Computed surface energy and mean nearest-neighbour distance for a set of films with (001) faces

Table 1 gives calculated values of surface energy and mean nearest-neighbour distance for 8 films with (001) faces. The calculations used SevenNet-l3i5 and were run in SevenNet 0.13.0.

| crystal | crystal structure | film | surface energy (J/m²) | mean nearest-neighbour distance (Å) |
|---|---|---|---|---|
| W(001) | bcc | 8.0 Å | 5.49 | 2.673 |
| Co(001) | fcc | 8.7 Å | 2.21 | 2.369 |
| TiNiGe(001) | Pnma | 3.5 Å | 1.61 | 2.463 |
| Co2SiGe(001) | P2_1 | 9.0 Å | 1.58 | 2.286 |
| ZrTiO4(001) | I4_1/a | 5.2 Å | 0.71 | 1.899 |
| SrMoO4(001) | I4_1/a | 9.1 Å | 0.39 | 1.930 |
| CaSe(001) | rock salt | 14.9 Å | 0.35 | 2.950 |
| AgBr(001) | rock salt | 11.7 Å | 0.09 | 2.856 |

The table shows no clear relation between the surface energy and the mean nearest-neighbour distance. Of the crystals listed, CaSe(001) has the largest mean nearest-neighbour distance, at 2.950 Å. The smallest mean nearest-neighbour distance belongs to ZrTiO4(001), at 1.899 Å.